## Computed band gaps for crystals that contain zinc

We calculated the band gaps of 15 crystals that contain zinc with GLLB-SC, running the calculations in GPAW 26.7.0. The table gathers the results. Before these calculations, the crystal structures had been relaxed with a different method, PBE. Note the difference in origin: the mean atomic mass follows from the formula, not from the calculations.

| crystal | mean atomic mass (u) | band gap (eV) |
|---|---|---|
| MgZnHgTe3 (P3m1) | 112.2 | 0.926 |
| MgZnCd2Te4 (I-4) | 103.1 | 2.034 |
| ZnCd2Te2S (Cm) | 96.2 | 1.309 |
| Zn3Te2Se (I-4m2) | 88.4 | 1.624 |
| Zn4Te2SeS (Pm) | 78.5 | 0.887 |
| ZnCd2SeS2 (P3m1) | 72.2 | 1.494 |
| MgZn3Se4 (P3m1) | 67.0 | 2.425 |
| Zn2Cd2SeS3 (Pm) | 66.3 | 1.906 |
| ZnCd2S3 (P3m1) | 64.4 | 2.380 |
| ZnCdPt2F12 (P-1) | 49.7 | 3.600 |
| MgZn7S8 (P3m1) | 46.2 | 3.737 |
| MgZn2SnO4 (P-42m) | 42.2 | 1.619 |
| MgZn3O4 (Cm) | 35.6 | 3.130 |
| ZnSiO3 (R-3) | 28.3 | 5.996 |
| Mg2ZnO3 (Immm) | 27.0 | 4.976 |

In this table, band gap and mean atomic mass tend to pull against each other, with a larger band gap in most cases pairing with a lower mean atomic mass. The trend breaks for MgZn3Se4 and MgZn2SnO4: MgZn3Se4 has a larger band gap (2.425 eV, against 1.619 eV for MgZn2SnO4), but the mean atomic mass of MgZn3Se4 is higher, at 67.0 u against 42.2 u. MgZnCd2Te4 and ZnCd2SeS2 break the trend as well: MgZnCd2Te4 has the larger band gap (2.034 eV against 1.494 eV), yet its mean atomic mass of 103.1 u is higher than the 72.2 u of ZnCd2SeS2. Of all the crystals listed, ZnSiO3 has the largest band gap and Zn4Te2SeS the smallest band gap, with 5.996 eV and 0.887 eV.